The following table holds band gap and effective hole mass of 7 crystals of space group C2/m, as computed with SCAN in VASP. The structures come from an earlier relaxation with r2SCAN, a different method from the one used here.

<table>
<tr><th>crystal</th><th>band gap (eV)</th><th>hole mass (mₑ)</th></tr>
<tr><td>TiO2</td><td>3.141</td><td>3.76</td></tr>
<tr><td>Al3In5N8</td><td>1.551</td><td>0.69</td></tr>
<tr><td>TaGaO4</td><td>4.614</td><td>2.67</td></tr>
<tr><td>Sc2Si2O7</td><td>4.941</td><td>3.04</td></tr>
<tr><td>Zr2HfSiO8</td><td>2.984</td><td>2.38</td></tr>
<tr><td>Y2Sc2AlN5</td><td>0.695</td><td>0.42</td></tr>
<tr><td>TaSeN</td><td>0.594</td><td>0.84</td></tr>
</table>

Sc2Si2O7 has the largest band gap in the table, at 4.941 eV, and TaSeN the smallest, at 0.594 eV. The table shows the effective hole mass mostly following the band gap: larger band gap, larger effective hole mass. Compare Al3In5N8 with TaSeN: the band gap of Al3In5N8 is larger (1.551 eV against 0.594 eV), and still its effective hole mass is smaller, at 0.69 mₑ against 0.84 mₑ. Averaged over the 4 crystals that contain oxygen, the band gap is 3.920 eV, against 0.947 eV for the rest.